The following values of the energy above the bulk, ionisation energy and band gap refer to 7 sheets that contain bromine and were obtained from r2SCAN+D3(BJ) calculations performed with the unnamed code.

| crystal | form | energy above the bulk (J/m²) | ionisation energy (eV) | band gap (eV) |
|---|---|---|---|---|
| CdBr2 | single layer | 0.193 | 7.6 | 3.992 |
| IrBr3 | single layer | 0.239 | 6.0 | 2.142 |
| NbBr2O | 2 layers | 0.255 | 5.9 | 1.120 |
| Nb2SeS3Br4 | single layer | 0.258 | 5.8 | 1.691 |
| AuBr | 5 layers | 0.285 | 5.5 | 1.925 |
| CaHBr | 3 layers | 0.303 | 7.1 | 4.630 |
| BiBrO | 3 layers | 0.324 | 7.4 | 2.629 |

Crystals with a higher ionisation energy tend, on the whole, to have a larger band gap as well. The tendency does not hold for NbBr2O and AuBr. With an ionisation energy of 5.9 eV, NbBr2O exceeds AuBr (5.5 eV) in this respect, but its band gap of 1.120 eV is smaller than that of AuBr, which is 1.925 eV.